**Sheets that contain bromine: band gap and mean nearest-neighbour distance**

For 7 sheets that contain bromine, we calculated the band gap and mean nearest-neighbour distance with PBE in GPAW 26.7.0, and the results are collected in the table below.

| crystal | band gap (eV) | mean nearest-neighbour distance (Å) |
|---|---|---|
| Pb3Br4Cl2 | 2.805 | 2.9952 |
| MgSnI5Br | 1.063 | 2.8262 |
| TaAsBr | 0.000 | 2.6255 |
| TaNbIn2P4Br4 | 0.444 | 2.5448 |
| BiSbI3Br3 | 2.401 | 2.9308 |
| ZrGeBi2Br2 | 0.000 | 2.8402 |
| InBr | 2.396 | 3.0230 |

Among the crystals listed, the largest mean nearest-neighbour distance is found for InBr, at 3.0230 Å, while TaNbIn2P4Br4 has the smallest, at 2.5448 Å. There is a clear tendency for the band gap to be larger in crystals whose mean nearest-neighbour distance is larger. For ZrGeBi2Br2 and TaNbIn2P4Br4, the trend does not hold: the mean nearest-neighbour distance is 2.8402 Å for ZrGeBi2Br2 and 2.5448 Å for TaNbIn2P4Br4, whereas the band gap is 0.000 eV and 0.444 eV, respectively, so the band gap of ZrGeBi2Br2 is smaller.